## Calculated effective electron mass and band gap for crystals of three elements

Using VASP with PBE+rVV10L, effective electron mass and band gap were calculated for 12 crystals of three elements. The table gives the results. Structures used here were first relaxed at the PBE+D3(BJ) level. Mean atomic masses come from the formulas, not from the calculations.

| crystal | structure | electron mass (mₑ) | band gap (eV) | mean atomic mass (u) |
|---|---|---|---|---|
| LiPO2 | P3m1 | 1.197 | 1.50 | 17.48 |
| AsPO4 | Pnma | 1.192 | 4.63 | 28.32 |
| LiAsO2 | P3m1 | 1.058 | 1.76 | 28.46 |
| Al4Se3S | P3m1 | 0.477 | 1.10 | 47.11 |
| TiSnS4 | P3m1 | 0.760 | 0.35 | 49.14 |
| ZnSnO2 | P2_1/m | 0.388 | 0.89 | 54.02 |
| Ga4TeSe3 | P3m1 | 0.082 | 0.45 | 80.43 |
| HfPtS4 | P2/m | 0.456 | 0.66 | 83.64 |
| GaTlS2 | P-6m2 | 0.082 | 0.31 | 84.56 |
| Sn3Se5S | R3 | 0.271 | 0.44 | 87.01 |
| AuBiCl4 | C2/m | 0.705 | 1.05 | 91.29 |
| WSeS | R3m | 0.510 | 0.82 | 98.29 |

Mean effective electron mass: 0.959 mₑ for the 4 crystals that contain oxygen, 0.418 mₑ for all others. The effective electron mass mostly follows the band gap: the larger the one, the larger the other, with some exceptions. Not every pair fits. ZnSnO2 has 0.89 eV for the band gap and TiSnS4 has 0.35 eV, but the effective electron mass of ZnSnO2 (0.388 mₑ) is smaller than that of TiSnS4 (0.760 mₑ).